Listed below are 12 crystals that contain tin together with their minimum optical phonon frequency, maximum zone-centre phonon frequency without LO shift, volume per atom and density. Each value comes from a calculation with SevenNet-0 in SevenNet.

```json
[
  {"crystal": "Sn15C", "structure": "Amm2", "min. optical phonon at Γ (cm⁻¹)": 11.45, "max. phonon at Γ, no LO shift (cm⁻¹)": 471, "volume per atom (Å³)": 33.8, "density (g/cm³)": 5.51},
  {"crystal": "SiGeSnS6", "structure": "P2", "min. optical phonon at Γ (cm⁻¹)": -68.65, "max. phonon at Γ, no LO shift (cm⁻¹)": 560, "volume per atom (Å³)": 31.6, "density (g/cm³)": 2.40},
  {"crystal": "Si2GeSn3Se12", "structure": "P1", "min. optical phonon at Γ (cm⁻¹)": 19.37, "max. phonon at Γ, no LO shift (cm⁻¹)": 387, "volume per atom (Å³)": 30.1, "density (g/cm³)": 4.39},
  {"crystal": "Mg6GaSn", "structure": "P4/mmm", "min. optical phonon at Γ (cm⁻¹)": 57.47, "max. phonon at Γ, no LO shift (cm⁻¹)": 219, "volume per atom (Å³)": 21.7, "density (g/cm³)": 3.20},
  {"crystal": "Li3Ag3Sn2", "structure": "Pmm2", "min. optical phonon at Γ (cm⁻¹)": 45.99, "max. phonon at Γ, no LO shift (cm⁻¹)": 298, "volume per atom (Å³)": 18.5, "density (g/cm³)": 6.54},
  {"crystal": "GeSnN2", "structure": "P2_1/c", "min. optical phonon at Γ (cm⁻¹)": 66.19, "max. phonon at Γ, no LO shift (cm⁻¹)": 646, "volume per atom (Å³)": 16.7, "density (g/cm³)": 5.44},
  {"crystal": "SnSO5", "structure": "Pnma", "min. optical phonon at Γ (cm⁻¹)": -146.20, "max. phonon at Γ, no LO shift (cm⁻¹)": 1167, "volume per atom (Å³)": 15.5, "density (g/cm³)": 3.52},
  {"crystal": "Ba2CaSn3O9", "structure": "P-3m1", "min. optical phonon at Γ (cm⁻¹)": -152.84, "max. phonon at Γ, no LO shift (cm⁻¹)": 739, "volume per atom (Å³)": 14.3, "density (g/cm³)": 6.32},
  {"crystal": "GeSnO3", "structure": "Amm2", "min. optical phonon at Γ (cm⁻¹)": -224.16, "max. phonon at Γ, no LO shift (cm⁻¹)": 657, "volume per atom (Å³)": 14.1, "density (g/cm³)": 5.66},
  {"crystal": "Sr2RuSnO6", "structure": "I4/m", "min. optical phonon at Γ (cm⁻¹)": -81.15, "max. phonon at Γ, no LO shift (cm⁻¹)": 707, "volume per atom (Å³)": 13.3, "density (g/cm³)": 6.14},
  {"crystal": "TiSnPb2O6", "structure": "I4/m", "min. optical phonon at Γ (cm⁻¹)": -67.26, "max. phonon at Γ, no LO shift (cm⁻¹)": 733, "volume per atom (Å³)": 13.2, "density (g/cm³)": 8.49},
  {"crystal": "SiGeSnO6", "structure": "Cc", "min. optical phonon at Γ (cm⁻¹)": 83.94, "max. phonon at Γ, no LO shift (cm⁻¹)": 1042, "volume per atom (Å³)": 13.1, "density (g/cm³)": 4.43}
]
```

- The volume per atom ranges from 13.1 Å³ for SiGeSnO6 to 33.8 Å³ for Sn15C.
- The maximum zone-centre phonon frequency without LO shift and the volume per atom mostly move in opposite directions. A crystal with a higher maximum zone-centre phonon frequency without LO shift usually has a smaller volume per atom.
- Compare Sn15C and Mg6GaSn: the maximum zone-centre phonon frequency without LO shift is higher for Sn15C (471 cm⁻¹ as opposed to 219 cm⁻¹), yet the volume per atom of Sn15C is larger, at 33.8 Å³ against 21.7 Å³.
- A further exception appears for SiGeSnS6 and Li3Ag3Sn2. Although the maximum zone-centre phonon frequency without LO shift of SiGeSnS6 (560 cm⁻¹) is higher than that of Li3Ag3Sn2 (298 cm⁻¹), the volume per atom of SiGeSnS6, 31.6 Å³, is larger than the 18.5 Å³ found for Li3Ag3Sn2.
- The mean volume per atom is 13.9 Å³ for the 6 crystals that contain oxygen, and 25.4 Å³ for all the others.

The phonon table lists imaginary frequencies as negative numbers. A structure with one or more of them is not stable in the form shown.